This table holds calculated values of the surface energy and mean nearest-neighbour distance for 8 films that contain lithium. The calculations were done in UPET at the PET-OMat-S level.

```
crystal          crystal structure    film  surface energy (J/m²)  mean nearest-neighbour distance (Å)
LiAg(110)                CsCl type   6.7 Å                    0.6                                 2.70
Li2VAlO4(100)                 Pmmn   6.1 Å                    0.6                                 1.87
LiFeF4(100)                   Cmmm   9.7 Å                    1.6                                 1.89
LiFe6Ge4(0001)                R-3m  12.7 Å                    1.3                                 2.48
LiCl(110)                rock salt   3.6 Å                    0.2                                 2.29
LiZn(111)                    Fd-3m  17.8 Å                    0.6                                 2.62
LiZrTa(10-10)             P6_3/mmc   4.1 Å                    1.3                                 2.86
Na2LiNi3O6(001)                P-1   6.2 Å                    0.5                                 2.01
```

Knowing the surface energy of a crystal here tells us little about its mean nearest-neighbour distance.